For 9 point defects in crystals that contain oxygen, the maximum gap near the Fermi level and maximum atomic spin moment were calculated with LDA using SIESTA 5.4.2, and the results are given below. Relaxed structures from PBEsol served as input for the calculations reported here.

<table>
<tr><th>crystal</th><th>crystal structure</th><th>defect</th><th>max. gap near the Fermi level (eV)</th><th>max. spin moment of an atom (μB)</th></tr>
<tr><td>TaNbO5</td><td>Pmc2_1</td><td>N-doped, cell of 28 atoms</td><td>1.1</td><td>0.62</td></tr>
<tr><td>Mg2GeSnO6</td><td>R3</td><td>Ge vacancy, cell of 39 atoms</td><td>2.7</td><td>0.53</td></tr>
<tr><td>Ta2O5</td><td>Cmmm</td><td>10% N</td><td>0.9</td><td>0.66</td></tr>
<tr><td>TaAlO4</td><td>C2/m</td><td>N-doped, cell of 36 atoms</td><td>2.9</td><td>0.68</td></tr>
<tr><td>PbTiO3</td><td>P4mm</td><td>25% Ga</td><td>1.0</td><td>0.49</td></tr>
<tr><td>Mg3Zn2O5</td><td>R-3m</td><td>Zn vacancy, cell of 39 atoms</td><td>3.0</td><td>0.20</td></tr>
<tr><td>CaMgC2O6</td><td>R-3</td><td>C vacancy, cell of 39 atoms</td><td>3.1</td><td>0.62</td></tr>
<tr><td>ScZnGaO4</td><td>R3m</td><td>Cd-doped, cell of 28 atoms</td><td>2.1</td><td>0.14</td></tr>
<tr><td>ScAlBi2O6</td><td>R3</td><td>Ge-doped, cell of 30 atoms</td><td>1.5</td><td>0.33</td></tr>
</table>

- When the crystals are ordered by maximum gap near the Fermi level, the values of the maximum atomic spin moment show no clear trend.
- The largest maximum atomic spin moment in the table is found for N-doped TaAlO4 (0.68 μB), the smallest for Cd-doped ScZnGaO4 (0.14 μB).
- Averaged over the 3 crystals that contain tantalum, the maximum atomic spin moment is 0.65 μB. For the other crystals the average is 0.39 μB.